**Calculated mean nearest-neighbour distance and band gap of films with (001) faces that contain lead**

The values in the table are not measured but calculated: mean nearest-neighbour distance and band gap for 12 films with (001) faces that contain lead, obtained with PBE in CP2K.

```
crystal          crystal structure                     film  mean nearest-neighbour distance (Å)  band gap (eV)
Cu2Au2SnPb(001)                  –  13 Å, Pb at the surface                               2.7519           0.00
Cd2Pb3S5(001)                    –  15 Å, Cd at the surface                               2.8087           0.00
SrFePbO4(001)                    –  12 Å, Pb at the surface                               2.0998           0.00
ScPb2Se3(001)                    –   8 Å, Pb at the surface                               2.8157           0.00
Zn2Pb3S5(001)                    –  15 Å, Zn at the surface                               2.6444           0.00
Sn2Pb3S5(001)                    –  15 Å, Sn at the surface                               2.8203           0.49
PbS(001)                         –  15 Å, Pb at the surface                               2.8816           0.58
Pb3Se2S(001)                  Immm                   13.0 Å                               2.8685           0.97
Ba2PbO4(001)                I4/mmm                   20.1 Å                               2.3473           1.03
PbSe(001)                rock salt                    6.2 Å                               2.8430           1.24
Ca3Pb2Br10(001)                  –  11 Å, Pb at the surface                               2.8882           3.03
PbCO3(001)                    Pnma                   17.1 Å                               1.5542           3.11
```

If we sort the crystals by band gap, the mean nearest-neighbour distance goes up and down without a clear pattern.